For this table we took 10 crystals that contain scandium and ran PBE calculations in SIESTA 5.4.2 to get their minimum direct gap and effective hole mass. We did not relax the structures in these runs. That had been done beforehand with PBEsol.

| crystal | structure | minimum direct gap (eV) | hole mass (mₑ) |
|---|---|---|---|
| YSc2GaN4 | I-4m2 | 0.6 | 0.299 |
| NaScTe2 | I4/mcm | 0.8 | 0.533 |
| Sc5Al2N7 | C2/m | 1.3 | 0.403 |
| Sc3GaP4 | Cm | 1.5 | 1.073 |
| LaScCdO4 | I4mm | 1.8 | 1.148 |
| LaScO3 | I4/mcm | 3.3 | 0.794 |
| ScInSi2O7 | C2 | 3.7 | 2.463 |
| LiScAs2O7 | C2 | 3.7 | 3.443 |
| ScHO2 | Pa-3 | 4.1 | 0.953 |
| YSc3B4O12 | R32 | 4.8 | 2.551 |

Crystals whose minimum direct gap was larger usually had an effective hole mass that was larger as well, with some exceptions. LaScO3 and Sc3GaP4 were among the cases that broke the trend. With 3.3 eV, LaScO3 had a minimum direct gap that was larger than the 1.5 eV of Sc3GaP4, and still its effective hole mass of 0.794 mₑ was smaller than the 1.073 mₑ of Sc3GaP4.

Calculations of this sort did not show which of these crystals can be made, and some of them have only ever existed on paper.